Below, 12 point defects in crystals that contain tungsten are compared by their change in volume per atom, distance to the site's neighbours and maximum gap near the Fermi level. Every entry is a calculated result, obtained with rev-vdW-DF2 in Quantum ESPRESSO.

```
crystal    crystal structure                      defect  change in volume (%)  mean distance to neighbours (Å)  max. gap near the Fermi level (eV)
WMo3Te4S4                 Pm  Ta-doped, cell of 24 atoms                 0.547                            2.610                                 0.4
W2Te3Se                 P3m1                    12.5% Ta                 0.415                            2.686                                 0.5
WMoTe3S                 P3m1  Se-doped, cell of 24 atoms                −0.992                            2.537                                 0.4
WSeO                   P-6m2                    12.5% Nb                −0.268                            2.162                                 0.2
WMoSe3S                 P3m1  Br-doped, cell of 36 atoms                −0.271                            2.651                                 0.5
WMoTeSe3                P3m1  Sb-doped, cell of 24 atoms                 4.044                            2.709                                 0.2
WS2                 P6_3/mmc  Br-doped, cell of 24 atoms                 1.014                            2.655                                 0.6
W2TeS3                  P3m1  As-doped, cell of 24 atoms                −0.233                            2.554                                 0.3
CrWSe4                 P-6m2  Te-doped, cell of 24 atoms                 1.704                            2.723                                 0.3
W2Se3S                  P3m1                    16.7% As                −0.973                            2.622                                 0.5
W2Te2SeS                P3m1  Br-doped, cell of 24 atoms                 1.061                            2.657                                 0.4
WMo2Te6                 P3m1  Re-doped, cell of 36 atoms                −0.136                            2.698                                 0.5
```

A larger distance to the site's neighbours usually goes together with a larger change in volume per atom in this table. The tendency does not hold for Re-doped WMo2Te6 and Br-doped WS2: Re-doped WMo2Te6 has the larger distance to the site's neighbours, 2.698 Å against 2.655 Å, but a smaller change in volume per atom, −0.136 % against 1.014 %.

With distances to the site's neighbours of 2.709 Å and 2.698 Å, Sb-doped WMoTeSe3 and Re-doped WMo2Te6 are close in distance to the site's neighbours. In change in volume per atom they are far apart, at 4.044 % and −0.136 %. The distance to the site's neighbours ranges from 2.162 Å for WSeO with 12.5% Nb to 2.723 Å for Te-doped CrWSe4.